# Results for crystals that contain cadmium: mean nearest-neighbour distance, elastic constant C12, elastic constant C11 and Young's modulus

Below are the mean nearest-neighbour distance, elastic constant C12, elastic constant C11 and Young's modulus of 7 crystals that contain cadmium. All values were calculated with PBEsol in VASP 6.6.1.

```
crystal	structure	mean nearest-neighbour distance (Å)	C12 (GPa)	C11 (GPa)	Young's modulus (GPa)
MgCdC2O6	R-3	1.474	88.89	226	128.7
Mg2ZnCdO4	R-3m	2.149	106.42	272	197.8
Zn4CdTe2Se3	R3m	2.509	38.91	85	57.2
Cd5TeSeS3	R3m	2.571	45.96	76	42.3
LiCd2Pt	Heusler	2.794	95.87	109	74.6
MgCd3Te4	P-43m	2.796	34.42	50	35.6
Cd3SnTe4	P4/mmm	2.991	50.31	82	63.1
```

- The mean nearest-neighbour distance ranged from 1.474 Å for MgCdC2O6 to 2.991 Å for Cd3SnTe4.
- As a tendency, crystals with a higher elastic constant C11 showed a smaller mean nearest-neighbour distance.
- Mg2ZnCdO4 and MgCdC2O6 went against this. Mg2ZnCdO4 had the higher elastic constant C11, 272 GPa against 226 GPa, but its mean nearest-neighbour distance, 2.149 Å, was larger than the 1.474 Å of MgCdC2O6.